## Computed change in volume per atom, substitution energy and distance to the site's neighbours of selected point defects in crystals that contain sulfur

This table contains calculated values of change in volume per atom, substitution energy and distance to the site's neighbours for 8 point defects in crystals that contain sulfur. All calculations were done in UPET using PET-MAD-S 1.6.

| crystal | crystal structure | defect | change in volume (%) | substitution energy (eV) | mean distance to neighbours (Å) |
|---|---|---|---|---|---|
| La2SeS | P4/mmm | Te-doped, cell of 32 atoms | 2.083 | 1.27 | 3.18 |
| Cd3SeS2 | P3m1 | As-doped, cell of 36 atoms | −0.017 | 2.00 | 2.56 |
| ZnGa2S4 | I-4 | Si-doped, cell of 35 atoms | −0.618 | 0.71 | 2.16 |
| Cd3HgS4 | P-43m | Al-doped, cell of 32 atoms | −1.927 | −2.23 | 2.30 |
| Pb3SeS2 | I4/mmm | Cl-doped, cell of 30 atoms | 1.105 | −0.43 | 3.19 |
| TaAu3Te2S2 | Cmm2 | Nb-doped, −0.8% biaxial strain in the (010) plane, cell of 32 atoms | −0.074 | −0.16 | 2.36 |
| Cd3HgSe2S2 | Pmm2 | As-doped, cell of 32 atoms | 0.060 | 1.47 | 2.55 |
| GaCuHg2S4 | I-4 | Al-doped, cell of 32 atoms | −1.604 | −1.81 | 2.32 |

Crystals with a larger change in volume per atom mostly also have a larger distance to the site's neighbours. This does not hold for Te-doped La2SeS and Cl-doped Pb3SeS2: Te-doped La2SeS has the larger change in volume per atom of the two, 2.083 % compared with 1.105 %, while its distance to the site's neighbours of 3.18 Å is smaller than the 3.19 Å of Cl-doped Pb3SeS2.

Averaged over the 4 crystals that contain selenium, the change in volume per atom is 0.808 %, compared with −1.056 % for the remaining crystals. Of all crystals in the table, Te-doped La2SeS has the largest change in volume per atom, at 2.083 %. Al-doped Cd3HgS4 has the smallest, at −1.927 %. Here the defects carry no charge, and the energies are calculated for atoms exchanged with the pure elements.